**Calculated values of distance to the site's neighbours and change in volume per atom for bismuth-doped crystals that contain sulfur**

For 13 bismuth-doped crystals that contain sulfur, the distance to the site's neighbours and change in volume per atom were calculated with PBEsol using VASP. The results are given in the table below.

```
crystal	crystal structure	defect	mean distance to neighbours (Å)	change in volume (%)
SiS2	P2_1/c	Bi-doped, cell of 36 atoms	2.62	3.404
PtS	P4_2/mmc	Bi-doped, cell of 32 atoms	2.67	3.213
TiSn3S8	R-3m	Bi-doped, cell of 24 atoms	2.72	2.070
ZnS	wurtzite	Bi-doped, cell of 36 atoms	2.72	3.522
SnSeS	Imma	Bi-doped, cell of 24 atoms	2.77	1.353
Zn3Cd3SeS5	P3m1	Bi-doped, cell of 36 atoms	2.78	2.072
Mg2HgSeS2	P3m1	Bi-doped, cell of 24 atoms	2.78	1.354
Zn3SeS2	R3	Bi-doped, cell of 24 atoms	2.81	4.732
Mg3Te2S	P3m1	Bi-doped, cell of 24 atoms	2.82	0.351
TaPbS2	P6_3/mmc	Bi-doped, cell of 32 atoms	2.88	-0.166
Ge2TeS	Pm	Bi-doped, −1% biaxial strain in the (001) plane, cell of 32 atoms	2.91	0.176
Sn4Pb2Se3S3	Pm	Bi-doped, cell of 24 atoms	3.05	1.297
Pb2TeS	P4/mmm	Bi-doped, cell of 32 atoms	3.10	-0.265
```

The distance to the site's neighbours ranged from 2.62 Å for Bi-doped SiS2 to 3.10 Å for Bi-doped Pb2TeS. A tendency was seen for the distance to the site's neighbours to be smaller in crystals with a larger change in volume per atom. An exception was Bi-doped Zn3SeS2, whose change in volume per atom of 4.732 % exceeded the 2.070 % of Bi-doped TiSn3S8, while its distance to the site's neighbours of 2.81 Å was larger than the 2.72 Å of Bi-doped TiSn3S8. Grouping the crystals showed that the 3 that contain lead had an average distance to the site's neighbours of 3.01 Å, while the remaining ones had an average of 2.76 Å.